The table lists 12 bismuth-doped crystals that contain selenium with their maximum gap near the Fermi level and substitution energy. We calculate all values with r2SCAN in GPAW 26.7.0.

| crystal | crystal structure | defect | max. gap near the Fermi level (eV) | substitution energy (eV) |
|---|---|---|---|---|
| BeSe | zinc blende | Bi-doped, cell of 54 atoms | 1.95 | 4.4 |
| Be4Te3Se | P-43m | Bi-doped, cell of 32 atoms | 1.71 | 2.6 |
| Ga2Se3 | Cc | Bi-doped, cell of 50 atoms | 1.09 | 2.1 |
| Pb6Te5Se | P-3m1 | Bi-doped, cell of 36 atoms | 0.80 | 1.3 |
| Li2Cu2TeSe | P4mm | Bi-doped, cell of 24 atoms | 0.61 | 1.4 |
| Sn4Se3S5 | R3m | Bi-doped, cell of 24 atoms | 0.59 | 1.2 |
| Ge2TeSe | R3m | Bi-doped, cell of 28 atoms | 0.40 | 1.0 |
| Sb4Te5Se | P-1 | Bi-doped, cell of 30 atoms | 0.39 | −0.4 |
| Y4Te4SeS | Imm2 | Bi-doped, cell of 30 atoms | 0.32 | 2.3 |
| SnSeS | Imma | Bi-doped, cell of 24 atoms | 0.31 | 1.2 |
| Ge2SnTe2Se | Cm | Bi-doped, cell of 24 atoms | 0.30 | 1.0 |
| CdCu2SnSe4 | I-42m | Bi-doped, cell of 32 atoms | 0.30 | 1.0 |

Crystals with a higher substitution energy mostly have a larger maximum gap near the Fermi level as well. Bi-doped Pb6Te5Se has a substitution energy of 1.3 eV and a maximum gap near the Fermi level of 0.80 eV. Bi-doped Y4Te4SeS has a higher substitution energy, 2.3 eV. Its maximum gap near the Fermi level, 0.32 eV, is nonetheless smaller. This pair goes against the trend.

Another exception comes from Bi-doped SnSeS and Bi-doped Ge2TeSe. The substitution energy of Bi-doped SnSeS is 1.2 eV, and that of Bi-doped Ge2TeSe is 1.0 eV. So Bi-doped SnSeS has the higher substitution energy. Still, its maximum gap near the Fermi level of 0.31 eV is smaller than the 0.40 eV of Bi-doped Ge2TeSe. Bi-doped Sb4Te5Se shows the lowest substitution energy, −0.4 eV. Bi-doped BeSe shows the highest, 4.4 eV.